# Effective hole mass, minimum direct gap and effective electron mass of crystals that contain aluminium

The table below lists the effective hole mass, minimum direct gap and effective electron mass of 17 crystals that contain aluminium, as calculated with TPSS in VASP 6.6.1. A prior relaxation with PBE provided the crystal structures on which these calculations are based. The mean atomic mass is not a calculated result. It follows directly from the chemical formula.

| crystal | hole mass (mₑ) | minimum direct gap (eV) | electron mass (mₑ) | mean atomic mass (u) |
|---|---|---|---|---|
| NaLiAl2O4 (Pc) | 2.977 | 4.5 | 0.44 | 18.49 |
| LuAl2GaO6 (R3) | 1.628 | 4.3 | 0.35 | 39.47 |
| LuYAl2O6 (P-3m1) | 1.173 | 4.0 | 0.38 | 41.38 |
| Al3InO6 (R3) | 2.132 | 3.7 | 0.34 | 29.18 |
| Al3GaB2N6 (P3m1) | 0.757 | 3.3 | 0.43 | 21.36 |
| ScAlN2 (R-3m) | 0.472 | 2.6 | 0.36 | 24.99 |
| Al2AsP (R3m) | 0.293 | 2.3 | 0.32 | 39.96 |
| Al4As3P (P3m1) | 0.327 | 2.0 | 0.35 | 45.46 |
| Al2InAs2P (Imm2) | 0.227 | 1.5 | 0.11 | 58.27 |
| AlGa3As2P2 (R3m) | 0.174 | 1.1 | 0.09 | 55.99 |
| AlInCdO4 (R3m) | 2.815 | 1.1 | 0.21 | 45.46 |
| AlGaIn2P4 (R3m) | 0.206 | 1.0 | 0.11 | 56.28 |
| Al3InB2N6 (P3m1) | 0.793 | 0.9 | 0.48 | 25.12 |
| Al5Sb3As2 (R3m) | 0.232 | 0.7 | 0.12 | 65.00 |
| AlIn3As2P2 (R3m) | 0.115 | 0.5 | 0.04 | 72.90 |
| AlGaInAs3 (Imm2) | 0.086 | 0.4 | 0.04 | 72.72 |
| AlGa2InAs4 (Cm) | 0.072 | 0.4 | 0.03 | 72.62 |

As a broad tendency, the crystals with a larger effective electron mass are the ones with a lower mean atomic mass, though not in every case. One exception is LuYAl2O6 compared with Al3InO6. Although the effective electron mass of LuYAl2O6 is larger, at 0.38 mₑ against 0.34 mₑ, its mean atomic mass of 41.38 u is higher than the 29.18 u of Al3InO6. Likewise, Al5Sb3As2 has a larger effective electron mass than AlGa3As2P2 (0.12 mₑ against 0.09 mₑ), and still the mean atomic mass of Al5Sb3As2 is higher, with 65.00 u compared with 55.99 u. The largest effective electron mass in this set belongs to Al3InB2N6 (0.48 mₑ), and the smallest effective electron mass belongs to AlGa2InAs4 (0.03 mₑ).